The following table gathers calculated values of the defect formation energy and maximum gap near the Fermi level for 12 point defects in crystals that contain aluminium. All of them come from PBE calculations carried out in SIESTA.

| crystal | crystal structure | defect | defect formation energy (eV) | max. gap near the Fermi level (eV) |
|---|---|---|---|---|
| Al2GaN3 | P3m1 | Ga-on-Al antisite (site 3 of 4), cell of 48 atoms | 1.9 | 2.9 |
| Al2CuAgO4 | P-6m2 | Ag vacancy, cell of 31 atoms | 0.9 | 2.0 |
| RbHf2AlS5O | Amm2 | Rb interstitial, cell of 31 atoms | -2.5 | 0.7 |
| GaAlN2 | P3m1 | Ga-on-Al antisite (site 1 of 3), cell of 48 atoms | 1.9 | 2.5 |
| AlInO3 | R3c | In vacancy, cell of 39 atoms | 7.6 | 2.1 |
| LaAlO3 | I4/mcm | O vacancy (site 1 of 2), cell of 39 atoms | 6.2 | 2.2 |
| AlGaInAs3 | Imm2 | Ga-on-In antisite, cell of 30 atoms | -0.3 | 0.4 |
| AlBN2 | Cm | B-on-Al antisite (4-fold site), cell of 32 atoms | 1.0 | 2.3 |
| LaYAl2O6 | Imm2 | Y-on-La antisite, cell of 60 atoms | 0.0 | 4.2 |
| ScAlO3 | R3c | Sc-on-Al antisite, cell of 40 atoms | -0.9 | 4.5 |
| ScAlGa2N4 | P3m1 | Al-on-Ga antisite (site 1 of 2), cell of 32 atoms | -1.8 | 2.6 |
| AlGa2As2P | Imm2 | P vacancy, cell of 29 atoms | 3.5 | 0.3 |

Of the crystals in the table, the Sc-on-Al antisite in ScAlO3 has the largest maximum gap near the Fermi level, at 4.5 eV, and the P vacancy in AlGa2As2P the smallest, at 0.3 eV. In this table, the maximum gap near the Fermi level and the defect formation energy show no clear relation to each other.

All defects considered here are neutral. Their energies are given for atoms exchanged with the pure elements.